Crystals that contain silicon: density and volume per atom

The table below lists the density and volume per atom of 18 crystals that contain silicon, as calculated with MACE-MPA-0 in MACE. The mean atomic mass in the table is not a result of the calculations. It follows directly from the chemical formula.

```
crystal,structure,density (g/cm³),volume per atom (Å³),mean atomic mass (u)
TaWSi3Ge,P4mm,10.00,14.43,86.9
SiGePb2C4,P3m1,7.90,14.80,70.4
Zr3Co2WSi3,Amm2,7.85,15.50,73.3
Cr3Mo3Si2,R32,7.85,13.23,62.5
SiPbO4,Pmn2_1,7.43,11.15,49.9
Hf4SiGeSn2O16,P-4m2,7.25,12.48,54.5
TiTaSi3Ge,C2,7.22,14.79,64.3
MnNiSi,Pnma,6.52,12.03,47.2
SnSiO4,I4_1/a,5.79,10.08,35.1
Cu4SiGeTe6,Cm,5.68,27.29,93.4
ZnCu2SiTe4,I-42m,5.50,27.60,91.4
VCoNiSi3,R3m,5.19,13.47,42.1
Ti3SiC2,P6_3/mmc,4.50,12.03,32.6
TiSi3O8,Pmm2,4.14,8.68,21.7
SiGe,Ama2,3.85,21.72,50.4
CdSiP2,I-42d,3.83,21.96,50.6
Si5C3,R3m,2.99,12.24,22.1
Si7Sn,P2_1/m,2.97,22.03,39.4
```

The volume per atom is largest for ZnCu2SiTe4, which reaches 27.60 Å³, and smallest for TiSi3O8, which has 8.68 Å³. On the whole, crystals with a larger volume per atom also have a higher mean atomic mass. The tendency does not hold in every case. Compare Si7Sn and Cr3Mo3Si2: the former has the larger volume per atom (22.03 Å³ against 13.23 Å³), but its mean atomic mass is lower (39.4 u against 62.5 u). Averaged over the 4 crystals that contain oxygen, the volume per atom is 10.60 Å³. For the remaining crystals the mean is 17.37 Å³.